The gap between filled and empty levels and outward shift of the neighbours in this table belong to 10 point defects in crystals that contain tantalum and result from calculations with r2SCAN in VASP 6.6.1.

```json
[
  {"crystal": "Ta2O5", "crystal structure": "Cmmm", "defect": "Ta vacancy, cell of 27 atoms", "gap between filled and empty levels (eV)": 0.00, "mean outward shift of neighbours (Å)": -0.08},
  {"crystal": "Ta3NbO10", "crystal structure": "P1", "defect": "O vacancy (site 8 of 10), cell of 27 atoms", "gap between filled and empty levels (eV)": 0.72, "mean outward shift of neighbours (Å)": 0.01},
  {"crystal": "TaNb3P4", "crystal structure": "C2", "defect": "P-on-Ta antisite, cell of 32 atoms", "gap between filled and empty levels (eV)": 0.00, "mean outward shift of neighbours (Å)": 0.02},
  {"crystal": "NaTaN2", "crystal structure": "R-3m", "defect": "Na vacancy, cell of 27 atoms", "gap between filled and empty levels (eV)": 0.00, "mean outward shift of neighbours (Å)": 0.03},
  {"crystal": "Li3TaO4", "crystal structure": "I-43m", "defect": "O vacancy (next to 3 Li and 3 Ta), cell of 31 atoms", "gap between filled and empty levels (eV)": 1.99, "mean outward shift of neighbours (Å)": 0.03},
  {"crystal": "TaNb3Al4O16", "crystal structure": "Immm", "defect": "Nb-on-Al antisite (site 2 of 2), cell of 24 atoms", "gap between filled and empty levels (eV)": 0.54, "mean outward shift of neighbours (Å)": 0.04},
  {"crystal": "LuScTa2O8", "crystal structure": "P2", "defect": "Ta vacancy (site 1 of 2), cell of 23 atoms", "gap between filled and empty levels (eV)": 0.38, "mean outward shift of neighbours (Å)": 0.04},
  {"crystal": "Ba2ScTaO6", "crystal structure": "P4/mmm", "defect": "Ba vacancy, cell of 29 atoms", "gap between filled and empty levels (eV)": 0.00, "mean outward shift of neighbours (Å)": 0.07},
  {"crystal": "TaAlO4", "crystal structure": "C2/m", "defect": "Ta-on-Al antisite, cell of 36 atoms", "gap between filled and empty levels (eV)": 1.07, "mean outward shift of neighbours (Å)": 0.11},
  {"crystal": "Y2TaNbO8", "crystal structure": "C2", "defect": "Y vacancy (site 2 of 2), cell of 23 atoms", "gap between filled and empty levels (eV)": 0.22, "mean outward shift of neighbours (Å)": 0.17}
]
```

If you sort by gap between filled and empty levels, the outward shifts of the neighbours come out with no clear pattern.